Calculated product of resistivity and mean free path, basal-plane Drude plasma energy and volume per atom of crystals of space group I4/mmm

The product of resistivity and mean free path, basal-plane Drude plasma energy and volume per atom given here for 10 crystals of space group I4/mmm were obtained by calculation, with r2SCAN as the method and the unnamed code as the code. No calculation is needed for the mean atomic mass, since it follows from the formula alone.

\begin{tabular}{lrrrr}
\hline
crystal & resistivity × mean free path (×10⁻¹⁶ Ω m²) & basal-plane Drude plasma energy (eV) & volume per atom (Å³) & mean atomic mass (u) \\
\hline
CsS2 & 20.584 & 1.6 & 35.5 & 66 \\
NbAu2 & 13.219 & 4.1 & 17.5 & 162 \\
NbPd2 & 12.982 & 4.2 & 15.9 & 102 \\
ScCu3 & 11.941 & 5.6 & 13.9 & 59 \\
TiTaAl2 & 11.160 & 5.0 & 16.2 & 71 \\
Ag3Au & 9.637 & 8.3 & 17.3 & 130 \\
Nb2Ru & 9.220 & 5.9 & 16.5 & 96 \\
Nb2CuRu & 8.269 & 5.8 & 15.2 & 88 \\
HfNb2CN2 & 7.403 & 8.4 & 11.3 & 67 \\
Cu2Ru & 6.460 & 7.5 & 12.3 & 76 \\
\hline
\end{tabular}

- Among all entries, CsS2 shows the largest product of resistivity and mean free path and Cu2Ru the smallest product of resistivity and mean free path, with values of 20.584 ×10⁻¹⁶ Ω m² and 6.460 ×10⁻¹⁶ Ω m² respectively.
- Across the table, crystals with a larger product of resistivity and mean free path mostly have a lower basal-plane Drude plasma energy, although the link is not strict.
- A counterexample appears with Ag3Au and Nb2CuRu: with 9.637 ×10⁻¹⁶ Ω m² against 8.269 ×10⁻¹⁶ Ω m², Ag3Au has the larger product of resistivity and mean free path, and still its basal-plane Drude plasma energy is higher, at 8.3 eV compared with 5.8 eV.
- For the 3 entries that contain ruthenium, the product of resistivity and mean free path averages 7.983 ×10⁻¹⁶ Ω m², compared with 12.418 ×10⁻¹⁶ Ω m² for all other entries.